**Computed values for crystals of three elements: elastic constant C44 and volume per atom**

Below, the elastic constant C44 and volume per atom of 16 crystals of three elements are shown. These values were obtained from PET-OMat-S calculations in UPET 0.3.1.

| crystal | C44 (GPa) | volume per atom (Å³) |
|---|---|---|
| SiGe5N8 (F-43m) | 220.55 | 9.918 |
| GaAuRe2 (P4/mmm) | 155.06 | 15.309 |
| AlFe3B (Pm-3m) | 67.97 | 11.013 |
| NbVN (P3m1) | 64.45 | 12.333 |
| NbAl2Ru (I-4m2) | 57.87 | 15.373 |
| Ru4SiSn3 (R3) | 48.07 | 16.558 |
| NaNbO2 (P6_3/mmc) | 44.74 | 11.476 |
| DyFePt4 (P-6m2) | 39.66 | 17.848 |
| Ni3Au5Sn8 (P-3m1) | 35.20 | 21.033 |
| Ca3SeC (Pm-3m) | 35.05 | 24.254 |
| Cd3SeS2 (P-3m1) | 33.42 | 21.784 |
| La2Ni2Sn (P4/mbm) | 27.56 | 22.524 |
| MnCrTe2 (P4/mmm) | 19.00 | 23.639 |
| K3SF (Pm-3m) | 10.37 | 26.456 |
| Li2IBr (R3m) | 3.95 | 29.395 |
| GaBi3Br3 (Pm-3m) | 1.24 | 33.364 |

Crystals with a higher elastic constant C44 mostly have a smaller volume per atom. This is a tendency, not a strict rule. GaAuRe2 is an exception. Its elastic constant C44 is higher than that of NaNbO2 (155.06 GPa against 44.74 GPa). Yet its volume per atom, 15.309 Å³, is larger than that of NaNbO2, 11.476 Å³. The elastic constant C44 ranges from 1.24 GPa for GaBi3Br3 to 220.55 GPa for SiGe5N8.